Comparison of crystals of space group Cm by Young's modulus and effective electron mass

All values below come from PBE+D3(BJ) calculations in the unnamed code and give the Young's modulus and effective electron mass of 8 crystals of space group Cm.

\begin{tabular}{lrr}
\hline
crystal & Young's modulus (GPa) & electron mass (mₑ) \\
\hline
MgZn2Si3N6 & 231 & 0.253 \\
Mg2ZnSi3N6 & 222 & 0.269 \\
Cd3Br5Cl & 24 & 0.288 \\
AlGaIn2TeSe3 & 41 & 0.118 \\
Be2I3Br & 15 & 0.905 \\
Ta2Br5Cl3 & 22 & 1.801 \\
Bi2I5Br & 15 & 0.388 \\
MgSn3O4 & 45 & 0.375 \\
\hline
\end{tabular}

The 3 crystals that contain magnesium have a mean Young's modulus of 166 GPa, the rest 23 GPa. Across the table, Young's moduli and effective electron masses mostly move in opposite directions. Compare Mg2ZnSi3N6 with AlGaIn2TeSe3: the Young's modulus of Mg2ZnSi3N6 is higher at 222 GPa (against 41 GPa), but its effective electron mass of 0.269 mₑ is larger than the 0.118 mₑ of AlGaIn2TeSe3.